For 7 crystals with the cubic perovskite structure, the bulk moduli were computed with PBEsol+D3(BJ) in the unnamed plane-wave code. The table shows them. The mean atomic mass column comes from the formula, not from the calculations.

\begin{tabular}{lrr}
\hline
crystal & bulk modulus (GPa) & mean atomic mass (u) \\
\hline
SrVO3 & 210 & 37 \\
RbZnF3 & 84 & 42 \\
CsPbF3 & 47 & 79 \\
CsHgCl3 & 38 & 88 \\
CsHgBr3 & 32 & 115 \\
CsSnI3 & 20 & 126 \\
CsPbI3 & 20 & 144 \\
\hline
\end{tabular}

As a tendency, a higher mean atomic mass goes with a lower bulk modulus.